Crystals of two elements: density and volume per atom

Below are the calculated density and volume per atom of 10 crystals of two elements. The calculations used PBE as implemented in GPAW 26.7.0. The mean atomic mass in the table comes from the formula of each crystal rather than from the calculations.

\begin{tabular}{lrrr}
\hline
crystal & density (g/cm³) & volume per atom (Å³) & mean atomic mass (u) \\
\hline
IrRu (WC type) & 17.292 & 14.08 & 146.6 \\
PdSe (P4\_2/m) & 7.505 & 20.51 & 92.7 \\
CaB6 (Pm-3m) & 2.441 & 10.20 & 15.0 \\
CO2 (I-4m2) & 2.955 & 8.24 & 14.7 \\
Rb3Sb (P6\_3/mmc) & 3.098 & 50.68 & 94.5 \\
Fe2As (P-62m) & 8.143 & 12.68 & 62.2 \\
TaP (rock salt) & 10.815 & 16.27 & 106.0 \\
ZnSe (P4\_2/mnm) & 4.834 & 24.79 & 72.2 \\
NbAg7 (Im-3m) & 9.788 & 17.98 & 106.0 \\
YFe3 (R-3m) & 7.000 & 15.21 & 64.1 \\
\hline
\end{tabular}

Crystals with a higher mean atomic mass tend to have a higher density as well, though not in every case. A departure from this pattern is seen for Rb3Sb and Fe2As. Their mean atomic masses are 94.5 u and 62.2 u, so Rb3Sb has the higher mean atomic mass, but the densities are 3.098 g/cm³ and 8.143 g/cm³, so the density of Rb3Sb is lower. The lower density of Rb3Sb compared with Fe2As comes entirely from the space its atoms occupy. Its volume per atom is 50.68 Å³, while that of Fe2As is 12.68 Å³, and this difference is large enough to offset the heavier atoms of Rb3Sb. Of all the entries, IrRu reaches the highest density and CaB6 the lowest, with 17.292 g/cm³ and 2.441 g/cm³ respectively.